Elastic constant C33, elastic constant C12 and effective electron mass of crystals of space group R3m that contain phosphorus

Calculated values only: elastic constant C33, elastic constant C12 and effective electron mass of 12 crystals of space group R3m that contain phosphorus, obtained with the unnamed plane-wave code at the PBE level.

| crystal | C33 (GPa) | C12 (GPa) | electron mass (mₑ) |
|---|---|---|---|
| GaIn4P5 | 123 | 38.72 | 0.046 |
| Ga5As2P3 | 149 | 39.08 | 0.065 |
| Al2Ga3As4P | 138 | 38.44 | 0.065 |
| Al4In4SbAs3P4 | 118 | 38.68 | 0.074 |
| Al4GaAs4P | 140 | 41.65 | 0.100 |
| Al2In3P5 | 134 | 43.26 | 0.105 |
| Al2GaIn2P5 | 143 | 43.62 | 0.121 |
| Al2AsP | 149 | 46.03 | 0.326 |
| Al5AsP4 | 158 | 49.44 | 0.334 |
| Al5As2P3 | 152 | 47.11 | 0.335 |
| Al4SbAsP2 | 138 | 40.45 | 0.344 |
| Ti2GaNi2P | 271 | 98.11 | 0.989 |

A larger effective electron mass tends to come with a higher elastic constant C12 in this set. Compare Al4SbAsP2 with Al2GaIn2P5. The effective electron mass of Al4SbAsP2 is 0.344 mₑ, that of Al2GaIn2P5 0.121 mₑ, and yet the elastic constant C12 of Al4SbAsP2 (40.45 GPa) is lower than that of Al2GaIn2P5 (43.62 GPa).

Mean effective electron mass: 0.086 mₑ for the 4 crystals that contain indium, 0.320 mₑ for all others. At 0.989 mₑ, the effective electron mass of Ti2GaNi2P is the largest in the set, while GaIn4P5 sits at the bottom with 0.046 mₑ.